**Mean nearest-neighbour distance and density of crystals of space group Pmm2**

The 14 crystals of space group Pmm2 in the table come with their mean nearest-neighbour distance and density. These are MACE-MPA-0+D3(BJ) results from MACE. The mean atomic mass is not a calculated result. It follows from the formula.

```
crystal     mean atomic mass (u)  mean nearest-neighbour distance (Å)  density (g/cm³)
CdHgTeSe                  129.89                                2.720            6.706
NaAuICl                    95.58                                2.682            5.878
CdHgSeS                   106.01                                2.587            6.412
MgZnI2Br2                  83.88                                2.553            4.217
ZrHfTi2Se8                 83.10                                2.543            5.771
W3MoSe8                   106.60                                2.533            8.565
Ga5InAs6                   76.08                                2.474            5.311
Al4As3P                    45.46                                2.409            3.422
Al2Ga4AsP5                 46.89                                2.365            3.772
HfSnPb2O6                  80.76                                2.142            9.501
MgSn3O4                    55.55                                2.113            5.203
MgZn3O4                    35.56                                1.981            4.887
HfTi2VO8                   37.76                                1.939            6.240
AlB3AsN3                   22.04                                1.546            3.069
```

In this table, mean nearest-neighbour distance and mean atomic mass tend to rise together. NaAuICl and W3MoSe8 go against this tendency. NaAuICl has the larger mean nearest-neighbour distance (2.682 Å against 2.533 Å), but its mean atomic mass is lower (95.58 u against 106.60 u). The tendency also fails for Al4As3P and HfSnPb2O6. Al4As3P has a larger mean nearest-neighbour distance than HfSnPb2O6 (2.409 Å vs. 2.142 Å). Its mean atomic mass, however, is lower than that of HfSnPb2O6 (45.46 u vs. 80.76 u). The mean nearest-neighbour distance ranges from 1.546 Å for AlB3AsN3 to 2.720 Å for CdHgTeSe.